Crystals of space group Cm: calculated Debye temperature, volume per atom and bulk modulus

We calculated the Debye temperature, volume per atom and bulk modulus of 8 crystals of space group Cm with PET-OMAD-S in UPET. The results are collected in the table.

| crystal | elastic Debye temperature (K) | volume per atom (Å³) | bulk modulus (GPa) |
|---|---|---|---|
| PdWSi | 326.6 | 14.3 | 225.19 |
| Ta2SbPS2 | 309.5 | 18.6 | 89.83 |
| Zr3Hf5N8 | 521.9 | 11.5 | 257.24 |
| Al7InAs3P5 | 404.2 | 21.9 | 74.40 |
| AlIn2BAs4 | 295.2 | 22.8 | 67.01 |
| Cd2SeS | 193.1 | 26.4 | 55.23 |
| AlIn2Sb2P | 233.7 | 29.1 | 51.51 |
| Al3Ga3InAs7 | 311.7 | 23.5 | 62.94 |

- In general, the volume per atom is smaller where the Debye temperature is higher.
- The tendency fails for Al7InAs3P5 and PdWSi. Although Al7InAs3P5 has the higher Debye temperature, 404.2 K against 326.6 K, its volume per atom of 21.9 Å³ is larger than the 14.3 Å³ of PdWSi.
- The highest Debye temperature belongs to Zr3Hf5N8 (521.9 K). The lowest belongs to Cd2SeS (193.1 K).